Worked example: minimum direct gap and interlayer binding energy for sheets that contain tellurium

Each row of the table is one of 13 sheets that contain tellurium. The columns give minimum direct gap and interlayer binding energy, calculated with PBE+D3(BJ) and the program GPAW 26.7.0.

| crystal | form | minimum direct gap (eV) | binding energy of the two layers (J/m²) |
|---|---|---|---|
| GaInTeSe | turned 180°, Te over Se | 1.3 | 0.19 |
| Bi2Te3 | parallel, Te over Te | 0.9 | 0.23 |
| Sb2Te2Se | parallel, Se over Te | 0.4 | 0.24 |
| ScSbTe2Se | parallel, Se over Te | 0.6 | 0.25 |
| BiAsTeSe2 | parallel, Te over Se | 0.7 | 0.26 |
| Al2TeSe | turned 180°, Se over a hollow | 1.8 | 0.28 |
| PtTeSe | parallel, Te over Se | 0.6 | 0.31 |
| ZnSnTe2 | turned 180°, Te over a hollow | 0.8 | 0.36 |
| BiSbTe2Se | turned 180°, Te over Bi | 0.5 | 0.41 |
| BiSbTe3 | turned 180°, Te over Bi | 0.6 | 0.42 |
| Sb2Te3 | turned 180°, Te over Sb | 0.5 | 0.43 |
| WTeSe | parallel, Se over a hollow | 0.9 | 0.57 |
| MoTeSe | turned 180°, Te over Mo | 0.9 | 0.58 |

For MoTeSe the interlayer binding energy is 0.58 J/m², the highest value in the table. For GaInTeSe it is 0.19 J/m², the lowest value. Now we compare the interlayer binding energy with the minimum direct gap. In this table, no clear relation between them can be seen.